Formation energy, volume per atom and density of crystals of space group C2/c

Calculations with MACE-MPA-0 in MACE provide the formation energy, volume per atom and density of the 17 crystals of space group C2/c compiled below. The column for mean atomic mass is derived from the formula and does not depend on the calculations.

```
crystal    formation energy (eV/atom)  mean atomic mass (u)  volume per atom (Å³)  density (g/cm³)
NaInSi2O6                      −2.547                  29.0                 12.13             3.97
CoCu3                           0.115                  62.4                 11.72             8.84
Sc2Ge2O7                       −2.706                  31.6                 12.85             4.08
Sc2AlN3                        −1.627                  26.5                 10.54             4.17
Li2HfO3                        −2.957                  40.1                 10.15             6.55
Li4B2O5                        −2.396                  11.8                  9.33             2.09
Li2TiO3                        −2.757                  18.3                  8.97             3.39
Al2Si2O7                       −3.054                  20.2                 10.88             3.08
Cr2Br5                         −0.752                  71.9                 27.93             4.28
MgH2SeO5                       −1.494                  20.6                 11.27             3.03
Li2ZrO3                        −2.826                  25.5                 10.48             4.04
AgBiO2                         −0.867                  87.2                 16.62             8.71
SrCuPbO3                       −1.591                  67.7                 15.25             7.37
Cu2PbO2                        −0.804                  73.3                 15.65             7.77
LiMgBO3                        −2.559                  15.0                  9.48             2.63
K2GeO3                         −1.731                  33.1                 20.07             2.74
AlCuSi2O6                      −2.608                  24.3                 14.36             2.81
```

For the majority of entries, a larger volume per atom is accompanied by a higher mean atomic mass. AlCuSi2O6 and Li2HfO3 run counter to this trend. The volume per atom is 14.36 Å³ for AlCuSi2O6 and 10.15 Å³ for Li2HfO3, whereas the mean atomic mass is 24.3 u and 40.1 u, so that the mean atomic mass of AlCuSi2O6 is lower despite its larger volume per atom. The mean volume per atom is 9.68 Å³ among the 5 crystals that contain lithium and 14.94 Å³ among the remainder. Along Li2TiO3 8.97 Å³, Li2ZrO3 10.48 Å³, Li2HfO3 10.15 Å³, where one element descends its group in the periodic table, the volume per atom shows no uniform direction. The volume per atom ranges from 8.97 Å³ for Li2TiO3 to 27.93 Å³ for Cr2Br5.